Calculated maximum atomic spin moment and maximum gap near the Fermi level of point defects in crystals that contain oxygen

For 7 point defects in crystals that contain oxygen I have computed the maximum atomic spin moment and maximum gap near the Fermi level with r2SCAN+D4, using VASP. The results are collected in the table below. The crystal structures used here had previously been relaxed with PBEsol.

| crystal | crystal structure | defect | max. spin moment of an atom (μB) | max. gap near the Fermi level (eV) |
|---|---|---|---|---|
| Mg4Zn3O7 | R-3m | 11.1% Au | 0.47 | 0.83 |
| LiAlO2 | R-3m | Al vacancy, cell of 27 atoms | 0.37 | 6.97 |
| Mg3Zn4O7 | R3m | Zn vacancy (site 1 of 4), cell of 41 atoms | 0.36 | 1.76 |
| MgO | rock salt | As-doped, cell of 32 atoms | 0.33 | 3.41 |
| SiO2 | P3_121 | Cu interstitial, cell of 28 atoms | 0.23 | 1.58 |
| Al3NO3 | R-3m | N vacancy, cell of 55 atoms | 0.18 | 2.79 |
| AlBiO3 | R3c | Al vacancy, cell of 39 atoms | 0.07 | 2.92 |

I can see no clear relation between maximum gap near the Fermi level and maximum atomic spin moment in this table.